Crystals that contain oxygen: formation energy, density and minimum optical phonon frequency

For 18 crystals that contain oxygen, the formation energy, density and minimum optical phonon frequency were calculated in MACE with MACE-MPA-0. The results are tabulated here.

```
crystal,structure,formation energy (eV/atom),density (g/cm³),min. optical phonon at Γ (cm⁻¹)
Na4RuO4,I4/m,-1.388,3.40,138.66
La2GaInO6,R3,-2.624,6.39,113.15
K2TaBiO6,Fm-3m,-2.027,6.53,88.86
LiAgSiO3,Pmm2,-1.955,3.98,44.49
HfTiPb2O6,Pmm2,-2.593,8.76,-48.27
LaTiTaNbO8,P2,-3.093,6.31,-54.59
SrCaZr2O6,Amm2,-3.321,4.54,-88.24
YAl2InO6,R32,-2.881,5.66,-110.83
KLaSn2O6,I-42m,-2.243,6.22,-111.40
GaAgSeO,R3m,-0.547,7.14,-123.58
BaCaCd2O4,P4/mmm,-1.834,5.85,-130.36
SiGeSn4O8,P3m1,-1.594,4.98,-152.05
CaZrAl2O6,Imm2,-3.221,4.55,-163.15
Zn2Sn3O5,R-3m,-1.045,6.74,-168.33
Sr3Ti2SnO9,Cmmm,-2.969,5.39,-175.17
Ba2NbPbO6,P4/mmm,-2.440,6.88,-237.75
Al2GaIn3O9,P-3m1,-1.792,6.16,-327.60
Y2TaPO8,Cm,-3.008,6.01,-445.39
```

Range of the density: from 3.40 g/cm³ for Na4RuO4 to 8.76 g/cm³ for HfTiPb2O6. The formation energy and the density show no consistent connection here. Similar formation energy, different density: La2GaInO6 with -2.624 eV/atom and 6.39 g/cm³, HfTiPb2O6 with -2.593 eV/atom and 8.76 g/cm³.

Phonon frequencies in the table that are negative are imaginary frequencies. Where one appears, the structure is unstable as given.